### Point defects in crystals that contain indium, change in volume per atom and distance to the site's neighbours

For 14 point defects in crystals that contain indium we now have change in volume per atom and distance to the site's neighbours, calculated at the PBEsol level in GPAW. They are all in the table.

\begin{tabular}{lrrrr}
\hline
crystal & crystal structure & defect & change in volume (\%) & mean distance to neighbours (Å) \\
\hline
GaInN2 & Pmn2\_1 & 25\% S & 17.91 & 2.4339 \\
In3As2P & I-4m2 & 6.67\% Pb, −1.5\% biaxial strain in the (001) plane & 1.33 & 2.7271 \\
AlIn2As3 & Imm2 & Ge-doped, cell of 30 atoms & 1.23 & 2.5030 \\
InP & rock salt & Pb-doped, cell of 32 atoms & 1.04 & 2.8221 \\
In3AsP2 & P-3m1 & Si-doped, cell of 24 atoms & 0.55 & 2.7703 \\
Al2In3As2P3 & Cm & 11.1\% Si & 0.48 & 2.5347 \\
Al2InAs3 & C222 & Ge-doped, cell of 24 atoms & 0.38 & 2.5078 \\
AlIn3P4 & R3m & Fe-doped, cell of 32 atoms & -0.57 & 2.3636 \\
GaInAs2 & R3m & Mg-doped, cell of 28 atoms & -0.78 & 2.5545 \\
AlInSbAs & P3m1 & Cd-doped, cell of 36 atoms & -0.79 & 2.6408 \\
Ga4InSb5 & Cm & 8.33\% Zn & -0.89 & 2.6010 \\
In2HgSe4 & I-4 & Au-doped, cell of 35 atoms & -1.28 & 2.5782 \\
Ga2InSb3 & P3m1 & 16.7\% Si & -4.39 & 2.5531 \\
InS & Pnnm & 12.5\% Cd & -6.45 & 2.7091 \\
\hline
\end{tabular}

Knowing the change in volume per atom here doesn't tell you much about the distance to the site's neighbours. Of all crystals in the table, GaInN2 with 25% S has the largest change in volume per atom (17.91 %) and InS with 12.5% Cd the smallest change in volume per atom (-6.45 %).